Crystals that contain nitrogen, calculated formation energy, mean nearest-neighbour distance and density

The table lists formation energy, mean nearest-neighbour distance and density for 9 crystals that contain nitrogen, calculated with OFR2 in VASP 6.6.1.

```
crystal            formation energy (eV/atom)  mean nearest-neighbour distance (Å)  density (g/cm³)
Y2C3N6 (C2/m)                          −0.915                               1.4330             3.59
B2AsN (Pmn2_1)                         −0.052                               1.7118             4.76
Ge2N2O (Cmc2_1)                        −0.632                               1.7938             4.57
MgVN2 (P6_3/mmc)                       −1.191                               2.0644             4.74
Hf2TiN (Cmmm)                          −0.938                               2.1688            10.79
ZrHfNb2N4 (P3m1)                       −1.645                               2.2114             9.58
Nb5C2N3 (P-6m2)                        −0.996                               2.2276             8.00
Ti3TaAl2N2 (P3m1)                      −1.186                               2.2663             6.42
Hf2InN (P6_3/mmc)                      −1.187                               2.4387            12.29
```

The density ranges from 3.59 g/cm³ for Y2C3N6 to 12.29 g/cm³ for Hf2InN. In most cases, the mean nearest-neighbour distance increases as the density does. Against this tendency, Hf2TiN has a higher density than Ti3TaAl2N2 (10.79 g/cm³ against 6.42 g/cm³) and still a smaller mean nearest-neighbour distance (2.1688 Å against 2.2663 Å).